I run TASK calculations in VASP 6.6.1 for 15 crystals that contain strontium, and the table shows the resulting minimum direct gaps. The structures come from an earlier relaxation with r2SCAN, not with the method used here. The mean atomic mass is not a calculated result. It follows from the formula alone.

| crystal | mean atomic mass (u) | minimum direct gap (eV) |
|---|---|---|
| SrF2 (P-62m) | 41.87 | 9.729 |
| SrMg2Sb2 (P-3m1) | 75.95 | 3.034 |
| SrTiO3 (R-3) | 36.70 | 4.621 |
| SrCd3O4 (Pm-3m) | 61.11 | 1.378 |
| BaSrSn (half-Heusler) | 114.55 | 1.031 |
| BaSrGe (half-Heusler) | 99.19 | 0.826 |
| Sr2ZrTiO6 (P4/mmm) | 41.03 | 2.972 |
| BaSrSi (half-Heusler) | 84.35 | 0.854 |
| SrHfO3 (R-3) | 62.82 | 6.887 |
| SrMg2P2 (P-3m1) | 39.64 | 3.305 |
| SrMg2As2 (P-3m1) | 57.21 | 3.320 |
| SrCaSb (I4/mmm) | 83.15 | 0.777 |
| SrGaBO4 (Pnma) | 33.16 | 6.019 |
| Sr2TiO4 (I4/mmm) | 41.01 | 2.991 |
| SrGaSiH (P3m1) | 46.61 | 1.819 |

On the whole, the mean atomic mass falls as the minimum direct gap rises: where the minimum direct gap is larger, the mean atomic mass tends to be lower. Against this tendency, SrHfO3 has a larger minimum direct gap than Sr2TiO4 (6.887 eV against 2.991 eV) and yet a higher mean atomic mass (62.82 u against 41.01 u). The series SrMg2P2 3.305 eV, SrMg2As2 3.320 eV, SrMg2Sb2 3.034 eV changes one element down a group, yet the minimum direct gap goes up at some steps and down at others.